Below are transverse speed of sound, Young's modulus and minimum direct gap for 7 crystals of space group Cmcm. They come from calculations with PBEsol, carried out in VASP.

```
crystal  transverse speed of sound (km/s)  Young's modulus (GPa)  minimum direct gap (eV)
MgWO4                               2.691                 100.97                    4.652
K2AgP                               1.971                  32.80                    1.212
K2CuP                               2.067                  31.19                    1.158
KCuS2                               1.776                  20.32                    0.833
K2AuP                               1.576                  30.05                    0.827
Ag2Se                               1.132                  26.08                    0.436
Si3Sn                               3.600                 116.71                    0.335
```

On the whole, the Young's modulus rises with the transverse speed of sound: where the transverse speed of sound is higher, the Young's modulus is mostly higher too. K2CuP and K2AgP go against this tendency. K2CuP has the higher transverse speed of sound (2.067 km/s against 1.971 km/s), yet its Young's modulus is lower (31.19 GPa against 32.80 GPa). The transverse speed of sound is highest for Si3Sn, with 3.600 km/s, and lowest for Ag2Se, with 1.132 km/s. When one element is replaced by the next one down its group, the transverse speed of sound goes down every time: K2CuP 2.067 km/s, K2AgP 1.971 km/s, K2AuP 1.576 km/s.